This table collects calculated volume per atom and formation energy for 9 crystals of space group P3m1, obtained with vdW-DF-C09 in SIESTA. Unlike the other columns, the mean atomic mass is not calculated but taken from the formula.

| crystal | mean atomic mass (u) | volume per atom (Å³) | formation energy (eV/atom) |
|---|---|---|---|
| MgZnO2 | 30.4 | 12.0 | -2.2124 |
| ZnGeO2 | 42.5 | 14.0 | -1.1791 |
| ZnCdO2 | 52.4 | 14.0 | -1.3227 |
| Al3Sb2P | 59.2 | 26.7 | -0.2242 |
| Al3NiRhIr | 72.5 | 13.1 | -0.8285 |
| AlGa2SbAs2 | 73.0 | 25.5 | -0.2347 |
| W2SeS3 | 90.5 | 17.9 | -1.0176 |
| BaCd2TeC | 100.4 | 25.2 | -0.0139 |
| GaIn7WSe7 | 100.6 | 26.8 | -0.1667 |

A higher formation energy mostly goes with a larger volume per atom in this table. The tendency does not hold for BaCd2TeC and Al3Sb2P. Although BaCd2TeC has a higher formation energy, -0.0139 eV/atom against -0.2242 eV/atom, its volume per atom of 25.2 Å³ is smaller than the 26.7 Å³ of Al3Sb2P. Crystals that contain oxygen, 3 in number, have a mean volume per atom of 13.3 Å³, while the rest average 22.5 Å³.